### Defect formation energy, gap between filled and empty levels and maximum shift of a host atom in point defects in crystals that contain selenium, calculated values

The table lists 6 point defects in crystals that contain selenium. For each crystal it gives the defect formation energy, gap between filled and empty levels and maximum shift of a host atom. All values were calculated with r2SCAN+D3(BJ) in VASP.

| crystal | crystal structure | defect | defect formation energy (eV) | gap between filled and empty levels (eV) | max. shift of a host atom (Å) |
|---|---|---|---|---|---|
| SiSe2 | P2_1/c | Si vacancy (site 1 of 2), cell of 23 atoms | 2.69 | 2.1 | 1.13 |
| Sb6Te7Se2 | C2/m | Sb vacancy (site 2 of 2), cell of 29 atoms | 1.52 | 0.0 | 0.34 |
| Bi2Sb2Te5Se | R3m | Se-on-Bi antisite (site 2 of 2), cell of 30 atoms | 1.68 | 0.0 | 0.27 |
| GaIn3Se3S | P3m1 | Ga interstitial, cell of 33 atoms | 1.71 | 0.0 | 0.27 |
| Ga4Te3Se | P3m1 | Te-on-Se antisite, cell of 32 atoms | 0.35 | 0.6 | 0.08 |
| Zr2Se3S | Cm | Se-on-S antisite, cell of 36 atoms | 0.43 | 0.7 | 0.03 |

The gap between filled and empty levels and the maximum shift of a host atom seem unrelated in this set. 3 crystals contain tellurium. Their mean gap between filled and empty levels is 0.2 eV. The mean for the others is 0.9 eV.